Results for crystals of space group P-31m that contain oxygen: lattice parameter c, density and volume per atom

The table lists the lattice parameter c, density and volume per atom of 6 crystals of space group P-31m that contain oxygen, which we calculate with CHGNet 0.3.0 in the chgnet package.

| crystal | c (Å) | density (g/cm³) | volume per atom (Å³) |
|---|---|---|---|
| BaSb2O6 | 5.775 | 5.4 | 16.24 |
| SrSb2O6 | 5.378 | 5.3 | 14.90 |
| Hf6O | 5.123 | 13.2 | 19.59 |
| Ti6O | 4.825 | 4.6 | 15.53 |
| CaSb2O6 | 5.074 | 5.1 | 13.83 |
| NiP2O6 | 4.452 | 4.6 | 8.66 |

In most cases a larger lattice parameter c comes with a higher density. BaSb2O6 departs from this tendency. Its lattice parameter c is larger than that of Hf6O (5.775 Å against 5.123 Å), but its density is lower (5.4 g/cm³ against 13.2 g/cm³). The 3 crystals that contain antimony have a mean lattice parameter c of 5.409 Å, and the others have one of 4.800 Å. The lattice parameter c rises steadily through the series CaSb2O6 5.074 Å, SrSb2O6 5.378 Å, BaSb2O6 5.775 Å, in which one element descends its group. Hf6O and CaSb2O6 have nearly the same lattice parameter c (5.123 Å and 5.074 Å), but clearly different values of the density (13.2 g/cm³ and 5.1 g/cm³).